Density of states near the Fermi level, bulk modulus and basal-plane Drude plasma energy of crystals that contain tin

What follows are the calculated density of states near the Fermi level, bulk modulus and basal-plane Drude plasma energy of 6 crystals that contain tin. The method was PBE, and the program was VASP. No calculation was needed for the mean atomic mass. The chemical formula fixes it.

\begin{tabular}{lrrrr}
\hline
crystal & mean atomic mass (u) & DOS within 0.2 eV of the Fermi level (states/eV per atom) & bulk modulus (GPa) & basal-plane Drude plasma energy (eV) \\
\hline
NiCuSn (I4/mmm) & 80 & 0.437 & 118.65 & 6.43 \\
CuPdSn (I4/mmm) & 96 & 0.374 & 111.30 & 6.89 \\
SnAs (rock salt) & 97 & 0.330 & 64.01 & 8.52 \\
AgSn3 (P-6m2) & 116 & 0.469 & 50.73 & 7.98 \\
LaSn2Pb (P4/mmm) & 146 & 0.651 & 52.05 & 6.49 \\
LaSnPb2 (P4/mmm) & 168 & 0.676 & 49.51 & 6.24 \\
\hline
\end{tabular}

At the top of the basal-plane Drude plasma energy scale sits SnAs, with 8.52 eV. At the bottom sits LaSnPb2, with 6.24 eV. Crystals with a higher basal-plane Drude plasma energy tend to have a lower density of states near the Fermi level. AgSn3 and NiCuSn break the pattern. The basal-plane Drude plasma energy of AgSn3, 7.98 eV, is higher than the 6.43 eV of NiCuSn. Even so, its density of states near the Fermi level is higher: 0.469 states/eV per atom against 0.437 states/eV per atom.